### Data: maximum zone-centre phonon frequency without LO shift, mean nearest-neighbour distance, Debye temperature and formation energy of crystals of three elements

Below are maximum zone-centre phonon frequency without LO shift, mean nearest-neighbour distance, Debye temperature and formation energy for 9 crystals of three elements. The values were computed with MACE-MPA-0, using MACE.

| crystal | max. phonon at Γ, no LO shift (cm⁻¹) | mean nearest-neighbour distance (Å) | elastic Debye temperature (K) | formation energy (eV/atom) |
|---|---|---|---|---|
| Ni3Ag3Sn2 (P-4m2) | 179 | 2.707 | 214 | 0.005 |
| TiFeP (half-Heusler) | 274 | 2.375 | 394 | -0.658 |
| Al2Co6C (P4/mmm) | 612 | 2.140 | 527 | -0.234 |
| Hf2V3N5 (R-3m) | 514 | 2.118 | 542 | -1.335 |
| Li2SnN2 (P-3m1) | 514 | 2.124 | 552 | -0.277 |
| LiCo6B4 (P-6m2) | 567 | 2.104 | 613 | -0.189 |
| TaNb3C4 (R-3m) | 673 | 2.239 | 662 | -0.572 |
| Sc5Al2N7 (R-3m) | 684 | 2.185 | 883 | -1.712 |
| B3P2N (Imm2) | 613 | 1.751 | 887 | -0.329 |

- The maximum zone-centre phonon frequency without LO shift of Sc5Al2N7, 684 cm⁻¹, is the highest in the table. That of Ni3Ag3Sn2, 179 cm⁻¹, is the lowest.
- The table shows a tendency toward a higher Debye temperature in crystals with a higher maximum zone-centre phonon frequency without LO shift.
- The tendency does not hold for Al2Co6C and Li2SnN2. Although the maximum zone-centre phonon frequency without LO shift of Al2Co6C (612 cm⁻¹) is higher than that of Li2SnN2 (514 cm⁻¹), its Debye temperature (527 K) is lower than that of Li2SnN2 (552 K).
- The maximum zone-centre phonon frequency without LO shift of Al2Co6C (612 cm⁻¹) is close to that of B3P2N (613 cm⁻¹). Their Debye temperatures differ clearly: 527 K against 887 K.